# Worked example: the volumes per atom of crystals that contain tin

Here we look at 15 crystals that contain tin. Their volumes per atom, as listed below, are results of calculations with MACE-MPA-0, performed in MACE. Only the mean atomic mass is not a calculated quantity here, as it follows from the formula.

```json
[
  {"crystal": "SnPb2TeS2", "structure": "Immm", "mean atomic mass (u)": 120.80, "volume per atom (Å³)": 29.070},
  {"crystal": "TiPd2Sn", "structure": "Heusler", "mean atomic mass (u)": 94.85, "volume per atom (Å³)": 16.939},
  {"crystal": "Co2Sn3", "structure": "P-4c2", "mean atomic mass (u)": 94.80, "volume per atom (Å³)": 18.078},
  {"crystal": "Cd2SnPb2S5", "structure": "R3m", "mean atomic mass (u)": 91.82, "volume per atom (Å³)": 23.941},
  {"crystal": "Ni3Sn2", "structure": "Pnma", "mean atomic mass (u)": 82.70, "volume per atom (Å³)": 15.341},
  {"crystal": "BaSnO2", "structure": "R3m", "mean atomic mass (u)": 72.01, "volume per atom (Å³)": 21.532},
  {"crystal": "ZnSn3S4", "structure": "R-3m", "mean atomic mass (u)": 68.72, "volume per atom (Å³)": 22.786},
  {"crystal": "Co2SiSn", "structure": "Imm2", "mean atomic mass (u)": 66.17, "volume per atom (Å³)": 14.795},
  {"crystal": "Sr2HfSnO6", "structure": "P4/mbm", "mean atomic mass (u)": 56.84, "volume per atom (Å³)": 13.785},
  {"crystal": "Si3Ge3SnC", "structure": "Amm2", "mean atomic mass (u)": 54.11, "volume per atom (Å³)": 20.113},
  {"crystal": "Ga2Cd3SnO8", "structure": "Cm", "mean atomic mass (u)": 51.67, "volume per atom (Å³)": 13.365},
  {"crystal": "ZnIn2SnO6", "structure": "R3", "mean atomic mass (u)": 50.97, "volume per atom (Å³)": 12.507},
  {"crystal": "Sr2ZrSnO6", "structure": "P4/mbm", "mean atomic mass (u)": 48.12, "volume per atom (Å³)": 14.031},
  {"crystal": "TiZn2SnO6", "structure": "R3", "mean atomic mass (u)": 39.33, "volume per atom (Å³)": 11.380},
  {"crystal": "TiSnO4", "structure": "P-42_1m", "mean atomic mass (u)": 38.43, "volume per atom (Å³)": 11.606}
]
```

Of the crystals in the table, SnPb2TeS2 has the largest volume per atom, 29.070 Å³, and TiZn2SnO6 has the smallest, 11.380 Å³. There is a general tendency for the volume per atom to be larger where the mean atomic mass is higher. The tendency does not hold for every pair. Compare TiPd2Sn and ZnSn3S4: TiPd2Sn has the higher mean atomic mass (94.85 u against 68.72 u), while its volume per atom is smaller (16.939 Å³ against 22.786 Å³). Of the crystals in the table, 3 contain sulfur. Their mean volume per atom is 25.266 Å³, whereas the remaining crystals have a mean of 15.289 Å³.